**Calculated density, mean nearest-neighbour distance and formation energy for crystals that contain aluminium**

I ran PBE calculations in SIESTA 5.4.2 for 12 crystals that contain aluminium, and the table collects the resulting density, mean nearest-neighbour distance and formation energy. I include the mean atomic mass for reference. It depends only on the formula.

```json
[
  {"crystal": "Li3AlNi3O8 (R-3m)", "density (g/cm³)": 4.277, "mean nearest-neighbour distance (Å)": 1.9613, "mean atomic mass (u)": 23.5, "formation energy (eV/atom)": -1.645},
  {"crystal": "ScZn2Al3O8 (R-3m)", "density (g/cm³)": 4.380, "mean nearest-neighbour distance (Å)": 1.9610, "mean atomic mass (u)": 27.5, "formation energy (eV/atom)": -2.675},
  {"crystal": "YSc2AlN4 (Pmmm)", "density (g/cm³)": 4.644, "mean nearest-neighbour distance (Å)": 2.1959, "mean atomic mass (u)": 32.7, "formation energy (eV/atom)": -1.815},
  {"crystal": "Al8CoCuRu2 (P4/mmm)", "density (g/cm³)": 4.518, "mean nearest-neighbour distance (Å)": 2.4862, "mean atomic mass (u)": 45.0, "formation energy (eV/atom)": -0.384},
  {"crystal": "Al9Ni2Pt (P4/mmm)", "density (g/cm³)": 5.277, "mean nearest-neighbour distance (Å)": 2.6936, "mean atomic mass (u)": 46.3, "formation energy (eV/atom)": -0.303},
  {"crystal": "La2YAlO6 (P3m1)", "density (g/cm³)": 5.744, "mean nearest-neighbour distance (Å)": 2.2439, "mean atomic mass (u)": 49.0, "formation energy (eV/atom)": -3.088},
  {"crystal": "Al2CuRu (P4/mmm)", "density (g/cm³)": 6.720, "mean nearest-neighbour distance (Å)": 2.5904, "mean atomic mass (u)": 54.6, "formation energy (eV/atom)": -0.532},
  {"crystal": "MgAl2Se4 (spinel)", "density (g/cm³)": 4.053, "mean nearest-neighbour distance (Å)": 2.5875, "mean atomic mass (u)": 56.3, "formation energy (eV/atom)": -1.021},
  {"crystal": "AlGa4Sb3As2 (R3m)", "density (g/cm³)": 4.859, "mean nearest-neighbour distance (Å)": 2.5866, "mean atomic mass (u)": 82.1, "formation energy (eV/atom)": -0.218},
  {"crystal": "YAl3Te4 (I422)", "density (g/cm³)": 5.140, "mean nearest-neighbour distance (Å)": 2.8939, "mean atomic mass (u)": 85.0, "formation energy (eV/atom)": -0.375},
  {"crystal": "Ta4AlC3 (P6_3/mmc)", "density (g/cm³)": 12.624, "mean nearest-neighbour distance (Å)": 2.2833, "mean atomic mass (u)": 98.4, "formation energy (eV/atom)": -0.653},
  {"crystal": "Hf2AlCu (P3m1)", "density (g/cm³)": 9.937, "mean nearest-neighbour distance (Å)": 2.7643, "mean atomic mass (u)": 111.9, "formation energy (eV/atom)": -0.017}
]
```

The largest mean nearest-neighbour distance in the table belongs to YAl3Te4, at 2.8939 Å, and the smallest to ScZn2Al3O8, at 1.9610 Å. I see a general tendency for the mean nearest-neighbour distance to be larger when the formation energy is higher. It is a tendency, not a law. The tendency does not hold for Li3AlNi3O8 compared with La2YAlO6. Although the formation energy of Li3AlNi3O8 is higher (-1.645 eV/atom against -3.088 eV/atom), its mean nearest-neighbour distance, 1.9613 Å, is smaller than the 2.2439 Å of La2YAlO6.